This report covers 6 crystals with the cubic perovskite structure. Their lattice parameter a, electronic permittivity and maximum zone-centre phonon frequency without LO shift were obtained from r2SCAN+D3(BJ)-ATM calculations carried out in the unnamed plane-wave code and are given in the following table. The column for mean atomic mass requires no calculation, since it is determined by the formula.

```json
[
  {"crystal": "CsTaO3", "a (Å)": 4.10, "electronic relative permittivity": 5.688, "mean atomic mass (u)": 72.37, "max. phonon at Γ, no LO shift (cm⁻¹)": 433.1},
  {"crystal": "BaZrO3", "a (Å)": 4.20, "electronic relative permittivity": 4.484, "mean atomic mass (u)": 55.31, "max. phonon at Γ, no LO shift (cm⁻¹)": 503.1},
  {"crystal": "CsMgF3", "a (Å)": 4.18, "electronic relative permittivity": 2.380, "mean atomic mass (u)": 42.84, "max. phonon at Γ, no LO shift (cm⁻¹)": 310.6},
  {"crystal": "KMgF3", "a (Å)": 3.97, "electronic relative permittivity": 2.030, "mean atomic mass (u)": 24.08, "max. phonon at Γ, no LO shift (cm⁻¹)": 485.8},
  {"crystal": "KTaO3", "a (Å)": 3.98, "electronic relative permittivity": 4.901, "mean atomic mass (u)": 53.61, "max. phonon at Γ, no LO shift (cm⁻¹)": 537.0},
  {"crystal": "NaMgF3", "a (Å)": 3.88, "electronic relative permittivity": 1.875, "mean atomic mass (u)": 20.86, "max. phonon at Γ, no LO shift (cm⁻¹)": 572.1}
]
```

In general, the higher the mean atomic mass, the larger the lattice parameter a, with some exceptions. CsTaO3 and BaZrO3 form an exception: the higher mean atomic mass belongs to CsTaO3 (72.37 u, compared with 55.31 u), whereas its lattice parameter a (4.10 Å) is smaller than that of BaZrO3 (4.20 Å). The lattice parameter a ranges from 3.88 Å for NaMgF3 to 4.20 Å for BaZrO3.